### Calculated volume per atom and band gap of crystals of space group R32

Using GPAW 26.7.0 with LDA, we computed the volume per atom and band gap for a set of 15 crystals of space group R32, listed in the table that follows.

```
crystal    volume per atom (Å³)  band gap (eV)
Au5Sb                      17.9            0.0
BaCO3                      16.2            4.1
Nb3V3Sn2                   16.1            0.0
Ni3Se2                     14.1            0.0
YInO3                      13.1            2.8
B3AsN2                     12.7            1.0
Ni3S2                      12.5            0.0
B3PN2                      12.0            1.6
YGaO3                      11.7            3.3
ScGaO3                     10.4            4.0
TaNb2N3                    10.4            0.0
AlInO3                     10.3            2.7
LaAl2InO6                  10.2            2.0
ScAlO3                      9.8            4.4
TaV2N3                      9.0            0.0
```

Averaged over the 7 crystals that contain oxygen, the band gap is 3.3 eV. For the others it is 0.3 eV. There is no clear link between the band gap and the volume per atom in these results. With LDA, volumes are usually a bit smaller than measured, so the densities here are likely a bit high.